Using VASP with r2SCAN, I obtained the densities of states near the Fermi level of 10 crystals that contain platinum, listed in the table below. I took the geometries from a prior relaxation with PBE. Note on the mean atomic mass: it follows from the formula and does not depend on the calculations.

| crystal | structure | DOS within 0.2 eV of the Fermi level (states/eV per atom) | mean atomic mass (u) |
|---|---|---|---|
| DyPtBi | half-Heusler | 2.5 | 188.9 |
| Cu3Pt7 | C2 | 1.1 | 155.6 |
| LaPtGe | I4_1md | 0.6 | 135.5 |
| FeNiAuPt | Pmmm | 0.7 | 126.6 |
| AlNiPtIr | R3m | 0.9 | 118.2 |
| Nb6PdPt | P4/mmm | 1.0 | 107.4 |
| Pd2Pt2SiGe3 | Pm | 0.3 | 106.1 |
| AlCoCuPt | P4mm | 0.6 | 86.1 |
| NiPdPt2Si4 | Pm | 0.3 | 83.5 |
| Ni3PtSi4 | R3 | 0.4 | 60.4 |

As a rule, though with some exceptions, I find a higher density of states near the Fermi level for crystals whose mean atomic mass is higher. This does not hold for LaPtGe and Nb6PdPt. Although the mean atomic mass of LaPtGe is higher (135.5 u compared with 107.4 u), its density of states near the Fermi level of 0.6 states/eV per atom is lower than the 1.0 states/eV per atom of Nb6PdPt. Separating the 3 crystals that contain silicon from the rest gives mean densities of states near the Fermi level of 0.3 states/eV per atom and 1.1 states/eV per atom, respectively.